A look at the volume per atom, density and band gap of crystals that contain magnesium

Using VASP 6.6.1 and LDA, I worked out the volume per atom, density and band gap of 10 crystals that contain magnesium. The results are gathered in the table. I include the mean atomic mass for reference. It depends only on the formula.

```
crystal            volume per atom (Å³)  density (g/cm³)  band gap (eV)  mean atomic mass (u)
MgGa2O4 (spinel)                 10.158            5.319           3.50                 32.54
MgZn5O6 (P3m1)                   11.448            5.405           1.04                 37.27
MgZnO2 (Ima2)                    11.974            4.219           1.92                 30.42
MgC2 (rutile)                    12.186            2.195           2.24                 16.11
MgNbPt2 (P4/mmm)                 15.320           13.749           0.00                126.84
MgAg2 (Immm)                     16.592            8.008           0.00                 80.02
MgZnSeS (P4/mmm)                 17.475            4.768           0.00                 50.18
SrMg2P2 (P-3m1)                  22.132            2.974           1.25                 39.64
Mg3Cd3As4 (P-43m)                23.434            5.030           0.00                 70.98
CaMg2Bi2 (P-3m1)                 28.454            5.913           0.60                101.33
```

- As a rule of thumb, the mean atomic mass and the band gap pull in opposite directions here: where the mean atomic mass is higher, the band gap tends to be smaller.
- The tendency does not hold for CaMg2Bi2 compared with MgZnSeS. Although the mean atomic mass of CaMg2Bi2 is higher (101.33 u against 50.18 u), its band gap, 0.60 eV, is larger than the 0.00 eV of MgZnSeS.
- If I separate the 3 crystals that contain oxygen from the others, their mean band gap comes to 2.15 eV, compared with 0.58 eV.

I should mention that LDA usually gives band gaps smaller than those found by measurement.